**Table of mean nearest-neighbour distance and surface energy for films that contain gallium**

The following data cover 13 films that contain gallium. For each, the table gives the mean nearest-neighbour distance and surface energy, calculated with PET-OMat-S in UPET 0.3.1.

```
crystal           crystal structure    film  mean nearest-neighbour distance (Å)  surface energy (J/m²)
GaInP2(11-20)                  P3m1   6.0 Å                                2.406                  0.567
AlGa2As3(11-20)                P3m1   6.0 Å                                2.470                  0.636
GaInPt(110)            half-Heusler   8.8 Å                                2.634                  0.684
Al2Ga3As3P2(100)               Imm2   8.0 Å                                2.393                  0.675
AlGaO3(100)                    C2/m   5.9 Å                                1.854                  0.590
AlGa5As6(010)                    Cm  18.3 Å                                2.477                  0.544
AlGa2In2P5(010)                  Cm   4.0 Å                                2.358                  0.541
Al2Ga2AsP3(010)                  Cm   9.8 Å                                2.374                  0.769
GaInAs2(010)                     Cm   8.4 Å                                2.527                  0.467
Sc3GaIn2N6(010)                C2/m  14.4 Å                                2.170                  1.750
Al4GaP5(100)                    I-4   4.3 Å                                2.300                  1.110
CaGa2(10-10)               P6_3/mmc   7.8 Å                                2.862                  1.165
LaGaSb2(110)                 C222_1   4.3 Å                                2.811                  0.685
```

For these crystals the surface energy and the mean nearest-neighbour distance appear unrelated, at least in any way that is clear from the table. Of the crystals listed, CaGa2(10-10) has the largest mean nearest-neighbour distance, at 2.862 Å, and AlGaO3(100) has the smallest mean nearest-neighbour distance, at 1.854 Å.